## Computed density of states near the Fermi level, maximum atomic spin moment and work function of sheets that contain sulfur

We calculated density of states near the Fermi level, maximum atomic spin moment and work function for 6 sheets that contain sulfur with PBE+D3(BJ) in VASP, and the results are collected in the table below.

\begin{tabular}{lrrrr}
\hline
crystal & form & DOS within 0.2 eV of the Fermi level (states/eV per atom) & max. spin moment of an atom (μB) & work function (eV) \\
\hline
TiVS4 & 2 layers & 0.6 & 0.45 & 5.61 \\
VS2 & turned 180°, S over a hollow & 0.4 & 0.79 & 5.97 \\
Hf2VS6 & 2 layers & 0.5 & 1.01 & 5.89 \\
Cr2MoS6 & 2 layers & 0.5 & 1.46 & 5.63 \\
Cr2SeS2 & parallel, S over a deeper S & 0.7 & 2.26 & 5.02 \\
MnS2 & turned 180°, S over Mn & 0.4 & 2.81 & 5.70 \\
\hline
\end{tabular}

In most cases a larger work function goes along with a lower density of states near the Fermi level. Hf2VS6 and MnS2 are a case where it does not hold. Hf2VS6 has 5.89 eV for work function and MnS2 has 5.70 eV, yet the density of states near the Fermi level of Hf2VS6 is higher, at 0.5 states/eV per atom against 0.4 states/eV per atom.